Project table of films with (11-20) faces with band gap, electron affinity and ionisation energy

For this entry we calculated the band gap, electron affinity and ionisation energy of 18 films with (11-20) faces, using r2SCAN as implemented in GPAW 26.7.0.

| crystal | crystal structure | film | band gap (eV) | electron affinity (eV) | ionisation energy (eV) |
|---|---|---|---|---|---|
| AlInO3(11-20) | R3m | 9.7 Å | 1.88 | 4.00 | 5.9 |
| CaGaGeH(11-20) | P3m1 | 6.2 Å | 0.48 | 3.73 | 4.2 |
| Zn2BeS3(11-20) | P3m1 | 7.3 Å | 3.55 | 2.93 | 6.5 |
| In2SbAs(11-20) | R3m | 6.7 Å | 0.55 | 4.41 | 5.0 |
| GaAs(11-20) | wurtzite | 8.1 Å | 1.77 | 3.71 | 5.5 |
| MgCdS2(11-20) | P3m1 | 6.1 Å | 3.03 | 3.41 | 6.4 |
| Cd2PCl(11-20) | R3m | 4.3 Å | 2.24 | 3.61 | 5.9 |
| NaTaN2(11-20) | R-3m | 9.3 Å | 1.86 | 2.10 | 4.0 |
| In3AsPN(11-20) | P3m1 | 6.0 Å | 0.70 | 4.45 | 5.2 |
| AlBN2(11-20) | R3m | 7.1 Å | 2.61 | 2.39 | 5.0 |
| GeSnTeSe(11-20) | R3m | 6.3 Å | 0.74 | 4.19 | 4.9 |
| CaCuP(11-20) | P6_3/mmc | 8.0 Å | 0.98 | 2.69 | 3.7 |
| CsLuS2(11-20) | R-3m | 6.0 Å | 2.20 | 1.81 | 4.0 |
| AlInSbP(11-20) | R3m | 6.4 Å | 0.67 | 4.64 | 5.3 |
| Si2GeSnC2(11-20) | P3m1 | 3.5 Å | 1.13 | 4.08 | 5.2 |
| Al2PN(11-20) | P3m1 | 7.0 Å | 1.99 | 3.49 | 5.5 |
| InAlN2(11-20) | R3m | 9.9 Å | 1.22 | 4.08 | 5.3 |
| InAs(11-20) | wurtzite | 4.3 Å | 2.07 | 3.47 | 5.5 |

Of all the entries, AlInSbP(11-20) has the largest electron affinity, at 4.64 eV, and CsLuS2(11-20) has the smallest, at 1.81 eV. If you sort by electron affinity, you will see the band gap fall as the electron affinity rises for most of the crystals, though not for every one. Take AlInO3(11-20) (electron affinity 4.00 eV, band gap 1.88 eV) and CaCuP(11-20) (electron affinity 2.69 eV, band gap 0.98 eV). The first has the larger electron affinity, but its band gap is larger, which goes against the trend. Cd2PCl(11-20) and NaTaN2(11-20) likewise do not follow the tendency. Although Cd2PCl(11-20) has the larger electron affinity of the two (3.61 eV versus 2.10 eV), Cd2PCl(11-20) has a larger band gap, with 2.24 eV versus 1.86 eV for NaTaN2(11-20).